This table holds calculated values of minimum direct gaps for 7 crystals of space group Cmmm that contain oxygen. The calculations used SCAN and were run in VASP. The crystal structures had been relaxed with PBEsol before these calculations. Unlike the other columns, the mean atomic mass comes from the formula and not from the calculations.

| crystal | minimum direct gap (eV) | mean atomic mass (u) |
|---|---|---|
| Hf2GeSnO8 | 2.539 | 56.4 |
| SrLi2TaNbO7 | 2.281 | 40.6 |
| TiSnO4 | 2.133 | 38.4 |
| ZrTiO4 | 2.704 | 33.8 |
| ZrSnO4 | 2.726 | 45.7 |
| TiSiO4 | 1.520 | 23.3 |
| Hf3SiO8 | 3.263 | 57.6 |

The mean atomic mass and the minimum direct gap tend to move together. Where the mean atomic mass is higher, the minimum direct gap is mostly larger too. SrLi2TaNbO7 and ZrTiO4 go against this tendency. SrLi2TaNbO7 has the higher mean atomic mass (40.6 u against 33.8 u), yet its minimum direct gap, 2.281 eV, is smaller than that of ZrTiO4, 2.704 eV.

Hf3SiO8 reaches the largest minimum direct gap in the table (3.263 eV), while TiSiO4 has the smallest (1.520 eV). The 3 crystals that contain titanium have a mean minimum direct gap of 2.119 eV, the others one of 2.702 eV.